## The minimum direct gaps of crystals of space group Amm2

Using WC in Quantum ESPRESSO, we calculated the minimum direct gaps of 7 crystals of space group Amm2, and the results are collected in the table below. Before any of these values were calculated, the structures were relaxed using PBE. The mean atomic mass needs no calculation of this kind, as it follows from the formula alone.

| crystal | mean atomic mass (u) | minimum direct gap (eV) |
|---|---|---|
| NaScZr2O6 | 34.64 | 3.606 |
| KScZr2O6 | 36.25 | 3.755 |
| NaYZr2O6 | 39.03 | 3.799 |
| CaSn2PbO6 | 58.07 | 1.802 |
| SrSn2PbO6 | 62.82 | 1.725 |
| Ga4As3P | 66.83 | 0.313 |
| BaSn2PbO6 | 67.79 | 1.288 |

The mean atomic mass and the minimum direct gap pull in opposite directions for most of these crystals, a higher mean atomic mass generally coming with a smaller minimum direct gap. The trend is not without exceptions. The mean atomic mass of NaYZr2O6 is higher than that of NaScZr2O6, 39.03 u compared with 34.64 u, but the minimum direct gap of NaYZr2O6 is larger: 3.799 eV against 3.606 eV. The series CaSn2PbO6 1.802 eV, SrSn2PbO6 1.725 eV, BaSn2PbO6 1.288 eV shows the minimum direct gap decreasing steadily as one element is swapped for the next one down its group. If the table is split in two, the 3 crystals that contain zirconium average 3.720 eV in minimum direct gap, while the remaining ones average 1.282 eV.